### Crystals that contain strontium: volume per atom, minimum optical phonon frequency and formation energy

Here you will find 10 crystals that contain strontium, each with its volume per atom, minimum optical phonon frequency and formation energy. None of these values are measured. They come from PBEsol calculations run in VASP 6.6.1.

```
crystal,volume per atom (Å³),min. optical phonon at Γ (cm⁻¹),formation energy (eV/atom)
Sr3HfTi2O9 (P4/mmm),12.51,-171.8,-3.33
BaSrHfSnO6 (P4/mmm),13.86,48.5,-2.92
Sr2VGaO6 (Fm-3m),11.34,-27.2,-2.66
Sr2SnPbO6 (Fm-3m),14.26,-207.1,-1.99
SrPbO2 (Pma2),17.38,-115.6,-1.97
Sr2CuAsO6 (Fm-3m),11.30,39.0,-1.85
SrPt2PbO6 (P-6m2),14.00,-68.3,-1.12
BaSrSn2S6 (Imm2),24.44,-86.1,-1.05
SrIn2P2 (P6_3/mmc),25.74,34.9,-0.61
BaSrBi6 (P4/mmm),31.89,30.9,-0.50
```

The minimum optical phonon frequency ranges from -207.1 cm⁻¹ for Sr2SnPbO6 to 48.5 cm⁻¹ for BaSrHfSnO6. Sorting by formation energy does not put the crystals in any recognisable order of minimum optical phonon frequency. Negative entries in the phonon frequency table are how we record imaginary frequencies. An imaginary frequency means the structure is not stable in this form.